The table below lists the density, minimum direct gap and mean nearest-neighbour distance of 16 crystals that contain oxygen, all calculated with PBE+D3(BJ) in Quantum ESPRESSO 7.5.

```
crystal                    density (g/cm³)  minimum direct gap (eV)  mean nearest-neighbour distance (Å)
BiBrO (P4/nmm)                        8.08                      2.4                               2.6189
LaBiS2O (P4/nmm)                      6.32                      0.9                               2.5207
Bi2S2O (P4/nmm)                       7.67                      0.9                               2.5077
PbO (Pmn2_1)                          9.82                      1.9                               2.2529
MgPbO2 (P4mm)                         6.48                      2.4                               2.1053
LaAlO3 (cubic perovskite)             6.58                      3.7                               2.0466
GeO2 (I4/m)                           4.96                      2.8                               1.8962
GeO2 (rutile)                         6.04                      1.4                               1.8946
Mg4SiSnO8 (F-43m)                     4.21                      3.2                               1.8768
AlOF (Pmmn)                           3.35                      5.5                               1.8559
Al2O3 (R-3)                           3.74                      5.9                               1.8551
Ge2CO2 (I-4m2)                        5.15                      1.5                               1.8460
GeO2 (P6_222)                         3.48                      3.2                               1.7481
LiP2HO6 (R32)                         4.05                      3.3                               1.6452
SiO2 (Fd-3m)                          1.93                      5.4                               1.6125
LiPH2O2 (C2/m)                        1.65                      5.3                               1.5366
```

The density tends to run against the minimum direct gap, being lower for most crystals whose minimum direct gap is larger. A counterexample is BiBrO, whose minimum direct gap (2.4 eV) is larger than that of LaBiS2O (0.9 eV) but whose density (8.08 g/cm³) is higher than the value for LaBiS2O (6.32 g/cm³). The 3 crystals that contain aluminium have a mean minimum direct gap of 5.0 eV, compared with 2.7 eV for the others.